# Maximum shift of a host atom, outward shift of the neighbours and defect formation energy for point defects in crystals that contain zinc

The table gives maximum shift of a host atom, outward shift of the neighbours and defect formation energy for 8 point defects in crystals that contain zinc, calculated with MACE-MPA-0+D3(BJ) in MACE.

| crystal | crystal structure | defect | max. shift of a host atom (Å) | mean outward shift of neighbours (Å) | defect formation energy (eV) |
|---|---|---|---|---|---|
| ZnI2O6 | P3 | I vacancy (site 2 of 2), cell of 26 atoms | 0.905 | 0.4 | 6.3 |
| MgZnO2 | Pmc2_1 | Mg vacancy, cell of 31 atoms | 0.439 | 0.2 | 7.2 |
| MgZnSiO4 | Imma | Si vacancy, cell of 27 atoms | 0.412 | 0.3 | 11.6 |
| Zn2CdS3 | P3m1 | Cd vacancy (site 1 of 2), cell of 35 atoms | 0.334 | −0.3 | 3.0 |
| ZnAl6SiN8 | Pm | Al vacancy (site 1 of 4), cell of 31 atoms | 0.232 | 0.2 | 8.6 |
| MgZnCd2O4 | R3m | Cd vacancy (site 2 of 2), cell of 31 atoms | 0.180 | 0.0 | 4.2 |
| Mg2ZnCdTe4 | P1 | Mg-on-Zn antisite (site 2 of 2), cell of 32 atoms | 0.107 | 0.1 | −0.9 |
| MgZnCdO3 | P3m1 | Zn-on-Mg antisite (site 1 of 2), cell of 36 atoms | 0.027 | 0.0 | 2.4 |

- A larger maximum shift of a host atom tends to go with a larger outward shift of the neighbours, though not in every case.
- The Cd vacancy in Zn2CdS3 and the Mg-on-Zn antisite in Mg2ZnCdTe4 are an exception. The maximum shift of a host atom of the Cd vacancy in Zn2CdS3, 0.334 Å, exceeds that of the Mg-on-Zn antisite in Mg2ZnCdTe4, 0.107 Å, yet the outward shift of the neighbours of the Cd vacancy in Zn2CdS3 is smaller: −0.3 Å against 0.1 Å.
- Taking the 4 crystals that contain cadmium, the maximum shift of a host atom averages 0.162 Å, against 0.497 Å for the remainder.

Only neutral defects are considered. Atoms added or removed are exchanged with the pure elements.